### Table of maximum zone-centre phonon frequency without LO shift and minimum optical phonon frequency for crystals that contain scandium

For 8 crystals that contain scandium I calculated the maximum zone-centre phonon frequency without LO shift and minimum optical phonon frequency with PET-OMat-S, running the calculations in UPET. The results are in the table that follows. The mean atomic mass is not a result of the calculations. It follows from the formula.

| crystal | structure | max. phonon at Γ, no LO shift (cm⁻¹) | min. optical phonon at Γ (cm⁻¹) | mean atomic mass (u) |
|---|---|---|---|---|
| GdScSi2 | Amm2 | 351 | 145.9 | 64.59 |
| ScGaN2 | P3m1 | 610 | 140.5 | 35.67 |
| ScTaMo4 | F-43m | 351 | 128.0 | 101.62 |
| YScIn2N4 | P4mm | 594 | 92.7 | 52.44 |
| CaScBiTe2Se2 | P2/m | 215 | 47.4 | 101.02 |
| Sc2Ge2Te3S2 | Cm | 264 | -119.5 | 75.79 |
| Ca2ScNbO6 | P4/mmm | 778 | -171.7 | 31.40 |
| Y2ScAlO6 | Fm-3m | 858 | -310.7 | 34.57 |

On the whole, the mean atomic mass is lower where the maximum zone-centre phonon frequency without LO shift is higher, though not in every case. ScTaMo4 and Sc2Ge2Te3S2 go against this: with 351 cm⁻¹ against 264 cm⁻¹, ScTaMo4 has the higher maximum zone-centre phonon frequency without LO shift, while its mean atomic mass (101.62 u) is higher than that of Sc2Ge2Te3S2 (75.79 u).

A negative entry in this table of phonon frequencies stands for an imaginary frequency, and such a frequency tells us that the structure, as given, is not stable.